Entries: 7 crystals of space group P3m1. For each, minimum optical phonon frequency and density of states near the Fermi level as calculated with r2SCAN (VASP 6.6.1).

| crystal | min. optical phonon at Γ (cm⁻¹) | DOS within 0.2 eV of the Fermi level (states/eV per atom) |
|---|---|---|
| Ga2SbAs | 46.78 | 0.018 |
| Cd3TeSeS | 27.00 | 0.153 |
| GeC | 104.78 | 0.182 |
| AlIn2AsN2 | 31.35 | 0.204 |
| MoSi3C4 | 95.19 | 0.217 |
| BSbP2 | 77.34 | 0.237 |
| Ga2SbAs3 | 17.65 | 0.260 |

Ga2SbAs3 has the highest density of states near the Fermi level in the table, 0.260 states/eV per atom. Ga2SbAs has the lowest, 0.018 states/eV per atom. In this set, minimum optical phonon frequency does not follow density of states near the Fermi level in any clear way.